Table of lattice parameter a, formation energy and density for crystals of space group Im-3m that contain germanium

This table contains 6 crystals of space group Im-3m that contain germanium. Their lattice parameter a, formation energy and density were computed with r2SCAN+rVV10 in the unnamed plane-wave code.

| crystal | a (Å) | formation energy (eV/atom) | density (g/cm³) |
|---|---|---|---|
| InNi4Ge3 | 5.94 | 0.0120 | 8.97 |
| GaNi4Ge3 | 5.81 | -0.0900 | 8.84 |
| MnNi4Ge3 | 5.78 | -0.1605 | 8.72 |
| TiNi4Ge3 | 5.83 | -0.2261 | 8.39 |
| AlNi4Ge3 | 5.79 | -0.1597 | 8.21 |
| Al3Ni4Ge | 5.72 | -0.5262 | 6.88 |

Crystals with a larger lattice parameter a tend to have a higher density as well. An exception is formed by TiNi4Ge3 and GaNi4Ge3: TiNi4Ge3 has the larger lattice parameter a (5.83 Å against 5.81 Å), yet its density is lower (8.39 g/cm³ against 8.84 g/cm³).

In the series AlNi4Ge3 5.79 Å, GaNi4Ge3 5.81 Å, InNi4Ge3 5.94 Å, one element is replaced by the next one down its group, and the lattice parameter a rises at each step. Values of lattice parameter a extend from 5.72 Å, calculated for Al3Ni4Ge, up to 5.94 Å, calculated for InNi4Ge3.